The table lists maximum shift of a host atom, outward shift of the neighbours and defect formation energy for 17 copper vacancies in crystals that contain oxygen. All values were calculated at the PET-OMat-S level with UPET 0.3.1.

```
crystal     crystal structure                                                                 defect  max. shift of a host atom (Å)  mean outward shift of neighbours (Å)  defect formation energy (eV)
LaCu7O12                 Im-3                             Cu vacancy (6-fold site), cell of 39 atoms                           0.16                                  0.12                          3.46
In2CuO4                spinel                                           Cu vacancy, cell of 27 atoms                           0.18                                  0.17                          2.82
CuAgPO4                P2_1/c                                           Cu vacancy, cell of 27 atoms                           0.67                                  0.25                          1.72
Na2Cu2TeO6               C2/m                                           Cu vacancy, cell of 32 atoms                           0.38                                  0.24                          1.53
CuO                  P4_2/mmc  Cu vacancy, +1.5% biaxial strain in the (001) plane, cell of 31 atoms                           0.18                                  0.17                          1.34
Na3CuO2                  Ibam                                           Cu vacancy, cell of 23 atoms                           0.43                                  0.43                          1.30
InCuO2               P6_3/mmc                                           Cu vacancy, cell of 31 atoms                           0.07                                  0.07                          1.00
GaIn3Cu4O8              P-3m1                             Cu vacancy (site 2 of 2), cell of 47 atoms                           0.13                                  0.09                          0.96
Ga3InCu4O8               P2/m                             Cu vacancy (site 1 of 2), cell of 31 atoms                           0.07                                  0.06                          0.88
GaInCu2O4               P-3m1                                           Cu vacancy, cell of 31 atoms                           0.08                                  0.07                          0.87
AlInCu2O4               P-3m1                                           Cu vacancy, cell of 31 atoms                           0.09                                  0.07                          0.84
GaCuO2                   R-3m                                           Cu vacancy, cell of 27 atoms                           0.07                                  0.03                          0.82
Cu5Ag3O4                 P2/m                             Cu vacancy (8-fold site), cell of 23 atoms                           0.10                                 -0.02                          0.64
Ba2CuSeO2              P4/mmm                                           Cu vacancy, cell of 23 atoms                           0.19                                  0.19                          0.61
Cu7AgO4                  C2/m                             Cu vacancy (site 4 of 4), cell of 35 atoms                           0.14                                 -0.09                          0.57
Cu2O                    Pn-3m                                           Cu vacancy, cell of 23 atoms                           0.16                                 -0.16                          0.35
InCu7O4                  P2/m                             Cu vacancy (site 4 of 4), cell of 23 atoms                           0.30                                  0.06                         -0.13
```

In this table, outward shift of the neighbours and defect formation energy tend to rise together. An example against the trend: the Cu vacancy in Ba2CuSeO2 has an outward shift of the neighbours of 0.19 Å, the Cu vacancy in InCuO2 one of 0.07 Å. The defect formation energy of the Cu vacancy in Ba2CuSeO2 is 0.61 eV, which is lower than 1.00 eV for the Cu vacancy in InCuO2. Of all entries, the Cu vacancy in Na3CuO2 has the largest outward shift of the neighbours, 0.43 Å. The Cu vacancy in Cu2O has the smallest one, -0.16 Å. No charged defects are considered. Each energy is for atoms exchanged with the pure elements.